**Crystals that contain bismuth compared by extinction coefficient at 193 nm and volume per atom**

For 8 crystals that contain bismuth, the table gives extinction coefficient at 193 nm and volume per atom. Everything in it was computed with PBEsol in GPAW 26.7.0.

| crystal | structure | extinction coefficient at 193 nm | volume per atom (Å³) |
|---|---|---|---|
| Ba2BiSbO6 | R-3 | 1.15 | 15.6 |
| Ba2TaBiO6 | C2/m | 1.26 | 15.6 |
| SrBi2O6 | P-31m | 0.74 | 15.9 |
| BaSrBi2O6 | Cm | 1.31 | 16.0 |
| CaMg2BiN | P4/mmm | 2.16 | 19.0 |
| ScAg2BiS4 | P2/m | 1.85 | 20.0 |
| CuSiBiS | R3m | 2.24 | 22.6 |
| AgAuBi8 | C222 | 2.04 | 29.0 |

The extinction coefficient at 193 nm ranges from 0.74 for SrBi2O6 up to 2.24 for CuSiBiS. Going up in extinction coefficient at 193 nm, the volume per atom mostly goes up as well: a higher extinction coefficient at 193 nm tends to come with a larger volume per atom. It doesn't hold for Ba2TaBiO6 and SrBi2O6. With 1.26 against 0.74, Ba2TaBiO6 has the higher extinction coefficient at 193 nm of the two, yet its volume per atom (15.6 Å³) is smaller than that of SrBi2O6 (15.9 Å³). Averaged over the 4 crystals that contain oxygen, the extinction coefficient at 193 nm is 1.11, compared with 2.07 for the others.